Listed below are 11 point defects in crystals that contain oxygen with their distance to the site's neighbours and change in volume per atom, as obtained from SevenNet-0 calculations in SevenNet.

<table>
<tr><th>crystal</th><th>crystal structure</th><th>defect</th><th>mean distance to neighbours (Å)</th><th>change in volume (%)</th></tr>
<tr><td>Ta2O5</td><td>Pmmn</td><td>25% V</td><td>1.95</td><td>−2.9</td></tr>
<tr><td>LaAlO3</td><td>R-3c</td><td>Ti-doped, cell of 40 atoms</td><td>2.61</td><td>−0.9</td></tr>
<tr><td>KNbO3</td><td>R3m</td><td>Ta-doped, cell of 35 atoms</td><td>1.92</td><td>−0.6</td></tr>
<tr><td>HfTi3O8</td><td>C222</td><td>V-doped, cell of 36 atoms</td><td>1.98</td><td>0.0</td></tr>
<tr><td>LiNbO2</td><td>P6_3/mmc</td><td>B-doped, cell of 32 atoms</td><td>2.23</td><td>0.3</td></tr>
<tr><td>InO</td><td>I4/mmm</td><td>10% Pb</td><td>2.34</td><td>1.3</td></tr>
<tr><td>Na6BrClO2</td><td>Fm-3m</td><td>I-doped, cell of 40 atoms</td><td>3.30</td><td>1.5</td></tr>
<tr><td>FePO4</td><td>P2_1/c</td><td>Sn-doped, cell of 24 atoms</td><td>2.04</td><td>1.9</td></tr>
<tr><td>SiO2</td><td>P4_2/mnm</td><td>F-doped, −3.6% biaxial strain in the (001) plane, cell of 24 atoms</td><td>1.92</td><td>2.6</td></tr>
<tr><td>MgZn2CdO4</td><td>Pm</td><td>12.5% In</td><td>2.11</td><td>2.6</td></tr>
<tr><td>VO2</td><td>P4_2/mnm</td><td>Hf-doped, cell of 24 atoms</td><td>2.07</td><td>2.7</td></tr>
</table>

No clear relation between the distance to the site's neighbours and the change in volume per atom is seen in this table.